The table below lists the density and mean nearest-neighbour distance of 13 crystals of space group C222, which I calculated with r2SCAN in GPAW. Unlike the other columns, the mean atomic mass was not calculated but obtained from the formula.

| crystal | mean atomic mass (u) | density (g/cm³) | mean nearest-neighbour distance (Å) |
|---|---|---|---|
| CuAg3Au8 | 163.58 | 13.721 | 2.700 |
| HfTa2Ge6 | 108.46 | 10.940 | 2.677 |
| TiV2WGe8 | 76.22 | 8.403 | 2.569 |
| Ti2WSi6 | 49.79 | 6.011 | 2.537 |
| ZrHfTi2Se8 | 83.10 | 5.520 | 2.571 |
| Zn6Te4SeS | 84.48 | 5.463 | 2.511 |
| Ti2PdSi3 | 47.73 | 5.450 | 2.561 |
| ZrHfTi2O8 | 41.12 | 5.336 | 1.985 |
| Ti2Si3Ge | 42.10 | 4.835 | 2.537 |
| Al8Cu3Ru | 42.30 | 4.741 | 2.519 |
| Al8Cu3Ag | 42.86 | 4.673 | 2.537 |
| ZrHfTi2S8 | 51.83 | 3.889 | 2.441 |
| Al6AsP5 | 32.64 | 2.586 | 2.381 |

The density and the mean nearest-neighbour distance mostly rise together in this table: a higher density usually goes with a larger mean nearest-neighbour distance. For Zn6Te4SeS and Ti2Si3Ge, the trend is reversed: Zn6Te4SeS has the higher density of the two (5.463 g/cm³ and 4.835 g/cm³), but the mean nearest-neighbour distance of Zn6Te4SeS (2.511 Å) is smaller than that of Ti2Si3Ge (2.537 Å).

Calculations of this kind cannot tell whether every crystal listed here can be synthesised, and some are known only as computed structures.